Calculated change in volume per atom, distance to the site's neighbours and density of states near the Fermi level are tabulated for 8 point defects in crystals that contain vanadium. Calculations were done with LDA in Quantum ESPRESSO.

```
crystal	crystal structure	defect	change in volume (%)	mean distance to neighbours (Å)	DOS within 0.4 eV of the Fermi level (states/eV per atom)
TaV2N3	P-6m2	8.33% O	0.2	2.08	0.16
Hf2VN3	P-3m1	25% Zr	0.4	2.24	0.52
V4AlC3	P6_3/mmc	16.7% B	0.9	2.10	0.38
VC	rock salt	12.5% Ti	1.5	2.08	0.49
ZrVC2	P4/mmm	N-doped, cell of 32 atoms	2.6	2.31	0.40
Sc2VN3	P-3m1	Hf-doped, cell of 24 atoms	3.2	2.15	0.33
VNi2	Immm	10% Pt	3.4	2.54	0.81
VO2	rutile	25% W	4.3	1.95	0.66
```

No consistent trend links the distance to the site's neighbours to the density of states near the Fermi level across these crystals. Of all entries, VNi2 with 10% Pt has the largest distance to the site's neighbours (2.54 Å) and VO2 with 25% W the smallest (1.95 Å).